**Calculated lattice parameter b and volume per atom of crystals of space group Immm that contain sulfur**

We report the lattice parameter b and volume per atom of 13 crystals of space group Immm that contain sulfur, calculated at the PET-MAD-S 1.6 level with UPET.

| crystal | b (Å) | volume per atom (Å³) |
|---|---|---|
| Rb2PtS2 | 7.29 | 26.5 |
| Zn3Se2S | 5.24 | 17.9 |
| Sn3Se2S | 5.97 | 26.5 |
| Hg2SnS3 | 5.52 | 22.0 |
| Cd5SeS4 | 5.50 | 20.7 |
| Sn5SeS4 | 5.87 | 25.3 |
| Pb3Se2S | 6.12 | 28.6 |
| Y3SeS2 | 5.61 | 22.0 |
| Pb7Se5S2 | 6.13 | 28.8 |
| Ge3Se2S | 5.57 | 21.6 |
| Pb5Se2S3 | 6.07 | 27.9 |
| Ge2SnS3 | 5.57 | 21.6 |
| Ge5SeS4 | 5.47 | 20.4 |

The volume per atom is largest for Pb7Se5S2, at 28.8 Å³, and smallest for Zn3Se2S, at 17.9 Å³. A larger lattice parameter b is, for the most part, accompanied by a larger volume per atom. Comparing Rb2PtS2 with Pb3Se2S illustrates a departure from the trend. With a lattice parameter b of 7.29 Å against 6.12 Å, Rb2PtS2 might be expected to follow the pattern, yet its volume per atom of 26.5 Å³ is smaller than the 28.6 Å³ found for Pb3Se2S.